### Minimum direct gaps of crystals of four elements

This entry holds the minimum direct gaps of 9 crystals of four elements, as calculated with PBEsol+D3(BJ) in SIESTA 5.4.2. All structures had first been relaxed using PBEsol. The mean atomic mass is not a calculated result. It follows directly from the formula.

| crystal | mean atomic mass (u) | minimum direct gap (eV) |
|---|---|---|
| KSr2AsI2 (P-6m2) | 91 | 1.16 |
| BaLaBiI8 (C2) | 136 | 1.19 |
| Al2Ga2AsP3 (Pm) | 45 | 1.30 |
| Mg4ZnSnO6 (P2/m) | 31 | 1.41 |
| Cs2Pb2Br3Cl3 (P4mm) | 103 | 1.88 |
| ZnSiCS (R3m) | 34 | 1.96 |
| In2Ag3BiO6 (C2/m) | 72 | 2.03 |
| Mg2SiSnN4 (I-4) | 31 | 2.56 |
| Mg2Al3InO8 (Cm) | 27 | 3.07 |

In most pairs of crystals, the one with the larger minimum direct gap has the lower mean atomic mass. For In2Ag3BiO6 and Mg4ZnSnO6 the order is different: In2Ag3BiO6 has the larger minimum direct gap (2.03 eV versus 1.41 eV), while its mean atomic mass (72 u) is higher than that of Mg4ZnSnO6 (31 u). Cs2Pb2Br3Cl3 and Al2Ga2AsP3 form another exception: Cs2Pb2Br3Cl3 has the larger minimum direct gap (1.88 eV against 1.30 eV), yet its mean atomic mass, 103 u, is higher than the 45 u of Al2Ga2AsP3. The largest minimum direct gap in the table belongs to Mg2Al3InO8 (3.07 eV), the smallest to KSr2AsI2 (1.16 eV). Taking the 3 crystals that contain magnesium separately, their mean minimum direct gap comes to 2.35 eV, while the others average 1.59 eV. The calculations do not establish that each of these crystals can be made. Some of them are, for now, only on paper.